## Table of maximum shift of a host atom, outward shift of the neighbours and maximum gap near the Fermi level for point defects in crystals that contain scandium

For 12 point defects in crystals that contain scandium, the table reports the maximum shift of a host atom, outward shift of the neighbours and maximum gap near the Fermi level as calculated with PBEsol in VASP 6.6.1.

```
crystal     crystal structure                                               defect  max. shift of a host atom (Å)  mean outward shift of neighbours (Å)  max. gap near the Fermi level (eV)
Sr2ScVO6                 I4/m            O vacancy (6-fold site), cell of 29 atoms                          0.471                                  0.20                                1.48
YSc3InN5                   Cm           Sc vacancy (site 3 of 3), cell of 29 atoms                          0.223                                  0.18                                1.05
ScInN2                   R-3m                         In vacancy, cell of 27 atoms                          0.131                                  0.13                                2.00
YSc4N5                   R-3m            N vacancy (site 3 of 3), cell of 29 atoms                          0.112                                  0.11                                0.44
ScAl2InN4                P2/m    Sc-on-Al antisite (site 1 of 2), cell of 32 atoms                          0.089                                  0.08                                1.65
Sc4AlN5                  I4/m  N vacancy (next to 1 Al and 5 Sc), cell of 29 atoms                          0.096                                  0.07                                0.28
YSc4GaN6                 P2/m            N vacancy (site 4 of 4), cell of 23 atoms                          0.164                                  0.07                                0.44
YSc2AlN4                  R3m   N vacancy (next to 3 Sc and 3 Y), cell of 31 atoms                          0.064                                  0.05                                0.30
Sc2AlInN4                P2/m                  Sc-on-In antisite, cell of 32 atoms                          0.057                                 -0.05                                1.10
ScAlGaInO6                 R3                  Ga-on-Sc antisite, cell of 40 atoms                          0.088                                 -0.07                                2.86
ScAl3O6                    Cm  O vacancy (next to 1 Al and 2 Sc), cell of 29 atoms                          0.190                                 -0.11                                1.79
ScBiSO2                 P-6m2                  Sc-on-Bi antisite, cell of 30 atoms                          0.170                                 -0.13                                1.78
```

- The table places the Ga-on-Sc antisite in ScAlGaInO6 at the top in maximum gap near the Fermi level with 2.86 eV and the N vacancy in Sc4AlN5 at the bottom with 0.28 eV.
- The table reveals no clear link between the outward shift of the neighbours and the maximum gap near the Fermi level.
- The mean maximum gap near the Fermi level is 1.98 eV for the 4 crystals that contain oxygen and 0.91 eV for all other entries.